## Crystals of three elements compared by band gaps

Listed below are 18 crystals of three elements together with their band gaps, as calculated in Quantum ESPRESSO at the PBE+U level. The crystal structures had been relaxed beforehand with a different method, PBE. Bear in mind that the mean atomic mass is a property of the formula alone and not an output of the calculations.

```
crystal           structure  band gap (eV)  mean atomic mass (u)
Mn2PI                    Cm            1.2                  66.9
Ti3Bi4O12              C2/m            1.9                  61.7
PbTiO3     cubic perovskite            2.1                  60.6
HfZnO3                  R3c            3.6                  58.4
MgHfO3                  R3c            5.2                  50.2
BaZnF4               Cmc2_1            5.1                  46.5
ZnSnO3                  R-3            1.5                  46.4
BaCuF4               Cmc2_1            2.0                  46.1
HfSiO4                 Cmmm            1.9                  45.1
La2Ti2O7             Cmc2_1            3.2                  44.1
Rb3TiF7              P4/mbm            3.3                  39.8
HfTi3O8                Immm            2.2                  37.5
HfSi2O6                  C2            5.1                  36.7
MgZn3O4               Pm-3m            1.3                  35.6
SnSiO4                 Cmmm            1.8                  35.1
MgZnO2               P4/mmm            1.8                  30.4
Mg3ZnO4               Pm-3m            2.5                  25.3
Mg2SiO4              I4/mmm            3.6                  20.1
```

Of the crystals listed, MgHfO3 has the largest band gap (5.2 eV) and Mn2PI the smallest (1.2 eV). In this table there is no clear relation between the band gap and the mean atomic mass. The mean band gap is 3.6 eV among the 5 crystals that contain hafnium and 2.4 eV among those that do not.